**Table of elastic constant C12, volume per atom, longitudinal speed of sound and shear modulus for a set of crystals of two elements**

For this screening we calculated the elastic constant C12, volume per atom, longitudinal speed of sound and shear modulus of 7 crystals of two elements using r2SCAN as implemented in GPAW, and the results are collected in the table.

| crystal | structure | C12 (GPa) | volume per atom (Å³) | longitudinal speed of sound (km/s) | shear modulus (GPa) |
|---|---|---|---|---|---|
| ScB2 | P6/mmm | 45 | 10.06 | 11.26 | 201.9 |
| BaRh2 | cubic Laves | 85 | 20.68 | 3.98 | 31.4 |
| SnBi | rock salt | 16 | 31.38 | 3.16 | 26.1 |
| LiCl | rock salt | 21 | 16.75 | 5.76 | 25.0 |
| Au2Bi | cubic Laves | 99 | 21.78 | 3.02 | 21.6 |
| Na3Sb | P6_3/mmc | 16 | 29.14 | 3.82 | 13.8 |
| HgTe | P3_121 | 3 | 32.17 | 1.78 | 9.8 |

Among these crystals, ScB2 has the highest shear modulus, at 201.9 GPa, while HgTe has the lowest shear modulus, at 9.8 GPa. As a rule, though not without exceptions, a crystal with a higher longitudinal speed of sound in this table also has a higher shear modulus. An exception to this trend shows up with LiCl and BaRh2. Although LiCl has the higher longitudinal speed of sound of the two (5.76 km/s against 3.98 km/s), its shear modulus is lower, at 25.0 GPa against 31.4 GPa.